Band gap, density and mean nearest-neighbour distance of crystals that contain bismuth

We report here the band gap, density and mean nearest-neighbour distance of 7 crystals that contain bismuth, each calculated with r2SCAN+D3(BJ) in VASP.

```
crystal              band gap (eV)  density (g/cm³)  mean nearest-neighbour distance (Å)
Al2GaBi3 (P3m1)               0.00              6.5                                2.745
CsBi2 (cubic Laves)           0.00              8.0                                3.631
NaBi2 (cubic Laves)           0.00              7.3                                3.481
ZnHgBiI (P3m1)                0.00              7.1                                2.765
Bi3Se4 (R-3m)                 0.00              7.7                                2.903
BiBr (C2/m)                   0.86              6.9                                2.940
BiSeCl (P6_3mc)               1.61              6.0                                2.864
```

Among the crystals listed, the largest mean nearest-neighbour distance is found for CsBi2, at 3.631 Å, while Al2GaBi3 has the smallest, at 2.745 Å. There is a clear tendency for the density to be higher in crystals whose mean nearest-neighbour distance is larger. For NaBi2 and Bi3Se4, the trend does not hold: the mean nearest-neighbour distance is 3.481 Å for NaBi2 and 2.903 Å for Bi3Se4, whereas the density is 7.3 g/cm³ and 7.7 g/cm³, respectively, so the density of NaBi2 is lower.